### Table of band gap and effective electron mass for crystals that contain germanium

PBE calculations in VASP 6.6.1 give the band gap and effective electron mass of the 8 crystals that contain germanium listed here.

```
crystal,structure,band gap (eV),electron mass (mₑ)
SiGeS4,P2_1,1.86,1.27
BaSi3GeO9,P-6c2,3.95,0.51
ZrSiGe2O8,C2,4.33,0.68
SiGe,zinc blende,0.61,0.27
HfGeO3,cubic perovskite,1.44,0.29
Lu2Ge2O7,Fd-3m,3.24,0.31
Zn5Ge3O8,Pm,1.55,0.60
SiGeSn4N8,Pm,0.66,0.16
```

Band gap and effective electron mass tend to rise together, with a larger band gap mostly paired with a larger effective electron mass. Against this tendency, BaSi3GeO9 has a larger band gap than SiGeS4 (3.95 eV against 1.86 eV) and yet a smaller effective electron mass (0.51 mₑ against 1.27 mₑ).